Change in volume per atom and distance to the site's neighbours for a set of fluorine-doped crystals that contain oxygen

The table lists the change in volume per atom and distance to the site's neighbours of 9 fluorine-doped crystals that contain oxygen, as calculated with SevenNet-l3i5 in SevenNet.

```
crystal	crystal structure	defect	change in volume (%)	mean distance to neighbours (Å)
GeO2	P4_2/mnm	F-doped, cell of 24 atoms	2.69	2.098
Ga2O3	Ia-3	F-doped, cell of 40 atoms	1.75	2.204
InHO2	Pmn2_1	F-doped, cell of 32 atoms	1.63	1.671
TiO2	P4_2/mnm	F-doped, cell of 24 atoms	1.54	2.168
Ca4Al6O13	I-43m	F-doped, cell of 46 atoms	1.51	2.541
Ta2VO6	P4_2/mnm	F-doped, cell of 36 atoms	0.60	2.209
Ta2O5	Cmmm	F-doped, cell of 28 atoms	0.38	2.043
BaCaTi2O6	Amm2	F-doped, cell of 30 atoms	-0.02	2.034
Ca4P2O	Fmmm	F-doped, +1.5% biaxial strain in the (110) plane, cell of 35 atoms	-0.18	2.303
```

Within this set, the distance to the site's neighbours gives no clear indication of the change in volume per atom.